### Calculated minimum direct gap, ionisation energy and electron affinity for films that contain gallium

The numbers below are calculated, not measured: minimum direct gap, ionisation energy and electron affinity for 16 films that contain gallium, obtained with LDA in VASP 6.6.1. Before these calculations, the structures had been relaxed with a different method, PBEsol.

| crystal | crystal structure | film | minimum direct gap (eV) | ionisation energy (eV) | electron affinity (eV) |
|---|---|---|---|---|---|
| GaInSbAs(11-20) | R3m | 10.8 Å | 0.5 | 4.87 | 4.404 |
| GaSb(11-20) | wurtzite | 10.8 Å | 0.9 | 4.88 | 4.100 |
| AlGaInAs3(11-20) | P3m1 | 10.3 Å | 1.0 | 5.23 | 4.482 |
| AlGaPN(11-20) | P3m1 | 5.3 Å | 1.2 | 5.61 | 4.678 |
| Al2GaIn2As5(010) | Cm | 8.3 Å | 1.2 | 5.32 | 4.263 |
| AlGa2In2P5(010) | Imm2 | 7.9 Å | 1.4 | 5.45 | 4.418 |
| Ga3AsP2(100) | I-4m2 | 7.8 Å | 1.4 | 5.33 | 4.392 |
| GaAs(11-20) | wurtzite | 8.0 Å | 1.4 | 5.39 | 4.082 |
| AlGaSbAs(11-20) | P3m1 | 4.2 Å | 1.6 | 5.61 | 4.064 |
| Ga4InP5(11-20) | R3m | 7.8 Å | 1.6 | 5.50 | 4.382 |
| AlGaIn2P4(010) | Cm | 10.0 Å | 1.6 | 5.56 | 4.218 |
| ScGaHgO4(11-20) | R3m | 6.7 Å | 1.7 | 6.65 | 5.004 |
| GaInO3(100) | C2/m | 12.7 Å | 1.8 | 7.06 | 5.282 |
| LiGaO2(001) | I4_1/amd | 10.7 Å | 2.1 | 5.91 | 4.401 |
| Al5GaN6(10-10) | P31m | 9.4 Å | 2.8 | 6.14 | 3.319 |
| La2AlGaO6(100) | I4/m | 10.8 Å | 3.3 | 6.51 | 3.274 |

There is no clear trend linking minimum direct gap and electron affinity among the entries here. The largest electron affinity in the table belongs to GaInO3(100) (5.282 eV). The smallest belongs to La2AlGaO6(100) (3.274 eV).